**Computed elastic constant C11 and elastic constant C44 for crystals of three elements**

For 8 crystals of three elements, the elastic constant C11 and elastic constant C44 given below were obtained from MACE-MPA-0 calculations carried out in MACE. The mean atomic mass is not a result of the calculations but follows directly from the chemical formula.

```
crystal    structure  C11 (GPa)  mean atomic mass (u)  C44 (GPa)
PrPd2Sb2      I4/mmm     100.53                119.45         21
Co3Cu2Pt3        R3m     356.31                111.14         62
HfTa2N3          P-6     375.20                 97.07         98
Ga3Sb2P        I-4m2      96.26                 80.61         43
SrAlSn      P6_3/mmc      94.83                 77.77         32
La2MnAl8      P4/mmm     144.30                 49.87         59
Al7GaNi4         R3m     172.53                 41.11         46
Zr2SiN4       spinel     379.71                 38.08        121
```

Elastic constant C11 and elastic constant C44 are positively correlated in this set: crystals whose elastic constant C11 is higher mostly have a higher elastic constant C44. One exception concerns PrPd2Sb2 and Ga3Sb2P. The elastic constant C11 is higher for PrPd2Sb2 (100.53 GPa) than for Ga3Sb2P (96.26 GPa), whereas the elastic constant C44 is lower for PrPd2Sb2 (21 GPa) than for Ga3Sb2P (43 GPa). With 121 GPa, Zr2SiN4 has the highest elastic constant C44 of all entries, whereas the elastic constant C44 of PrPd2Sb2, 21 GPa, is the lowest.